### Calculated values: change in volume per atom and distance to the site's neighbours of aluminium-doped crystals

Listed here are the change in volume per atom and distance to the site's neighbours of 11 aluminium-doped crystals. Each value was computed with PET-OMAD-S+D3(BJ) in UPET.

| crystal | crystal structure | defect | change in volume (%) | mean distance to neighbours (Å) |
|---|---|---|---|---|
| MgSnSeS | R3m | Al-doped, cell of 28 atoms | -0.7 | 2.519 |
| TiO2 | P4_2/mnm | Al-doped, +1.2% biaxial strain in the (001) plane, cell of 24 atoms | -0.5 | 1.933 |
| Y2O3 | P-3m1 | Al-doped, cell of 45 atoms | -0.5 | 2.365 |
| Ru4Si3Ge | R3 | Al-doped, cell of 32 atoms | -0.3 | 2.679 |
| GaCuTe2 | I-42d | Al-doped, cell of 40 atoms | 0.0 | 2.607 |
| MgGeP2 | I-42d | Al-doped, cell of 32 atoms | 0.2 | 2.331 |
| Zn2SeS | R3m | Al-doped, cell of 28 atoms | 0.6 | 2.319 |
| SiGe7 | Pmn2_1 | Al-doped, cell of 32 atoms | 0.6 | 2.417 |
| Si7Ge6C | R3 | Al-doped, cell of 28 atoms | 0.6 | 2.407 |
| ZnGeSb2 | I-42d | Al-doped, cell of 32 atoms | 0.7 | 2.643 |
| Cu2ZnSnSe4 | I-4 | Al-doped, cell of 32 atoms | 2.3 | 2.411 |

Al-doped Cu2ZnSnSe4 has the largest change in volume per atom in the table, 2.3 %. Al-doped MgSnSeS has the smallest change in volume per atom, -0.7 %. The change in volume per atom does not follow the distance to the site's neighbours in any clear way. Crystals that contain zinc, 3 of them, have a mean change in volume per atom of 1.2 %. The remaining ones have a mean of -0.1 %.